Crystals of four elements: calculated mean nearest-neighbour distance, effective hole mass and effective electron mass

The table below lists the mean nearest-neighbour distance, effective hole mass and effective electron mass of 13 crystals of four elements, calculated with PBEsol in the unnamed code.

```
crystal            mean nearest-neighbour distance (Å)  hole mass (mₑ)  electron mass (mₑ)
LaScGa2O6 (I-42m)                                2.021             1.0               1.618
Sr2MgB2Se6 (C2/m)                                2.218             0.5               0.584
CdHgC2N4 (P-3m1)                                 1.522             1.5               0.975
MgTeH2O5 (C2/c)                                  1.552             2.7               0.512
BaSrTe4O12 (Amm2)                                2.013             2.3               1.104
KLaHf2O6 (Amm2)                                  2.178             1.4               0.682
MgZn3C4N8 (R-3m)                                 1.466             0.7               0.639
AlGaBN3 (P3m1)                                   1.733             0.6               0.405
MgZnGe2As4 (I-4)                                 2.459             0.1               0.032
MgZn4S4O (Imm2)                                  2.185             0.6               0.190
CdPb2SeS2 (P-3m1)                                2.862             0.5               0.250
ZnGaCuS3 (Cm)                                    2.273             0.4               0.135
Ca4Zr3HfS12 (Pm)                                 2.567             0.7               0.506
```

Where the effective hole mass is larger, the mean nearest-neighbour distance is usually smaller. The trend has exceptions. BaSrTe4O12 has a larger effective hole mass than MgZn3C4N8 (2.3 mₑ against 0.7 mₑ), yet its mean nearest-neighbour distance, 2.013 Å, is larger than that of MgZn3C4N8, 1.466 Å. At the two ends of the mean nearest-neighbour distance range stand CdPb2SeS2, at the top with 2.862 Å, and MgZn3C4N8, at the bottom with 1.466 Å.